Below are the maximum zone-centre phonon frequency without LO shift, density and isotopically pure lattice thermal conductivity at 300 K of 11 crystals of space group R3m. All values were calculated with r2SCAN, using the unnamed plane-wave code.

| crystal | max. phonon at Γ, no LO shift (cm⁻¹) | density (g/cm³) | lattice thermal conductivity at 300 K, single isotopes (W/(m K)) |
|---|---|---|---|
| CuGeAsSe | 287.32 | 5.538 | 14.3 |
| Ga4SbAs2P | 360.05 | 5.123 | 24.6 |
| AlGa3InP5 | 458.55 | 3.931 | 36.8 |
| Si7Ge | 509.85 | 2.733 | 82.9 |
| Al3GaInAs5 | 383.76 | 4.443 | 24.9 |
| Ga3In2Sb5 | 216.88 | 5.543 | 11.6 |
| Ge5Sn3 | 268.97 | 5.442 | 13.4 |
| Ga2In5Sb7 | 210.18 | 5.558 | 10.1 |
| Zn2CdHgTe4 | 183.34 | 6.207 | 1.8 |
| In7Sb3As4 | 215.37 | 5.558 | 10.2 |
| Zn5Cd2Se7 | 239.96 | 5.370 | 6.0 |

Highest value of density: Zn2CdHgTe4, 6.207 g/cm³. Lowest value: Si7Ge, 2.733 g/cm³. A higher maximum zone-centre phonon frequency without LO shift generally goes with a lower density. Compare CuGeAsSe with Zn5Cd2Se7: the maximum zone-centre phonon frequency without LO shift is 287.32 cm⁻¹ and 239.96 cm⁻¹, so CuGeAsSe has the higher maximum zone-centre phonon frequency without LO shift. The density of CuGeAsSe (5.538 g/cm³) is nevertheless higher than that of Zn5Cd2Se7 (5.370 g/cm³).